Below are formation energy and elastic constant C11 of 6 crystals that contain barium, calculated with PBE using VASP.

| crystal | formation energy (eV/atom) | C11 (GPa) |
|---|---|---|
| BaZnAsF (P4/nmm) | −1.9073 | 100 |
| BaCl2 (fluorite) | −2.6199 | 51 |
| BaCaTi2O6 (Fm-3m) | −3.0748 | 302 |
| BaNb2O6 (P-31m) | −2.8997 | 196 |
| Ba3CaH8 (Pm-3m) | −0.4643 | 57 |
| Ba2CaWO6 (I4/m) | −2.8305 | 182 |

Crystals with a higher elastic constant C11 mostly have a lower formation energy. BaZnAsF and BaCl2 go against this: BaZnAsF has the higher elastic constant C11 of the two (100 GPa against 51 GPa), yet its formation energy is higher, −1.9073 eV/atom against −2.6199 eV/atom.

Whether each of these crystals can be made is not settled by such calculations, and some of them exist only on paper.